# Calculated values: refractive index at 193 nm, reflectance at 589 nm and extinction coefficient at 589 nm of crystals that contain sulfur

For 6 crystals that contain sulfur, the table gives the refractive index at 193 nm, reflectance at 589 nm and extinction coefficient at 589 nm as calculated with r2SCAN (shifted to the HSE03 gap) in VASP.

| crystal | structure | refractive index at 193 nm | reflectance at 589 nm (%) | extinction coefficient at 589 nm |
|---|---|---|---|---|
| Ga2S3 | Cc | 2.7 | 18.2 | 0.00 |
| Ga3InS6 | P1 | 2.6 | 18.5 | 0.00 |
| In2S3 | Cc | 2.4 | 18.7 | 0.00 |
| GaInS3 | Cc | 2.5 | 18.4 | 0.00 |
| GaIn3S6 | P1 | 2.4 | 18.7 | 0.02 |
| CaAg2S2 | P-3m1 | 2.2 | 21.2 | 0.22 |

The reflectance at 589 nm is highest for CaAg2S2 (21.2 %) and lowest for Ga2S3 (18.2 %). Crystals with a higher reflectance at 589 nm tend to have a lower refractive index at 193 nm. Against this tendency, Ga3InS6 has a higher reflectance at 589 nm than GaInS3 (18.5 % and 18.4 %) and still a higher refractive index at 193 nm (2.6 and 2.5).